**Table of maximum shift of a host atom, outward shift of the neighbours and defect formation energy for point defects in crystals that contain germanium**

The table lists the maximum shift of a host atom, outward shift of the neighbours and defect formation energy of 11 point defects in crystals that contain germanium. All values were calculated with SevenNet-0+D3(BJ) in SevenNet.

| crystal | crystal structure | defect | max. shift of a host atom (Å) | mean outward shift of neighbours (Å) | defect formation energy (eV) |
|---|---|---|---|---|---|
| TiGeO4 | I4_1/a | Ti-on-Ge antisite, cell of 24 atoms | 0.13 | 0.1 | -4.1 |
| Zr2SiGeO8 | I-4 | Zr vacancy (site 2 of 2), cell of 23 atoms | 0.48 | 0.2 | 16.4 |
| Si7Ge8Sn | F-43m | Sn-on-Ge antisite (next to 3 Si and 1 Sn), cell of 32 atoms | 0.12 | 0.1 | 0.5 |
| GeSn3O8 | Cmmm | O vacancy (site 2 of 3), cell of 23 atoms | 0.18 | -0.1 | 4.2 |
| GeS2 | Ibam | S-on-Ge antisite, −2.4% biaxial strain in the (001) plane, cell of 36 atoms | 0.14 | -0.1 | 3.1 |
| ZnGeAs2 | I-42d | Zn vacancy, cell of 31 atoms | 0.32 | -0.3 | 1.2 |
| SiGeO4 | Pc | Si-on-Ge antisite, cell of 24 atoms | 0.16 | -0.1 | -3.5 |
| ZrHfGe2O8 | I-4 | Hf-on-Ge antisite (site 1 of 2), cell of 24 atoms | 0.18 | 0.2 | -4.9 |
| SiGeSn2O8 | Cmm2 | Sn vacancy (site 1 of 2), cell of 23 atoms | 0.10 | 0.1 | 10.9 |
| GeSnSe3S | P3m1 | S vacancy, cell of 23 atoms | 1.19 | 0.0 | 1.5 |
| HfGe2SnO8 | Cmm2 | O vacancy (site 2 of 4), cell of 23 atoms | 0.60 | 0.0 | 4.9 |

Among these crystals, the defect formation energy of the Zr vacancy in Zr2SiGeO8 is highest, at 16.4 eV. The defect formation energy of the Hf-on-Ge antisite in ZrHfGe2O8 is lowest, at -4.9 eV. In this table, the maximum shift of a host atom says little about the defect formation energy. The defects listed have no charge. Their energies use the pure elements as the source and sink of atoms.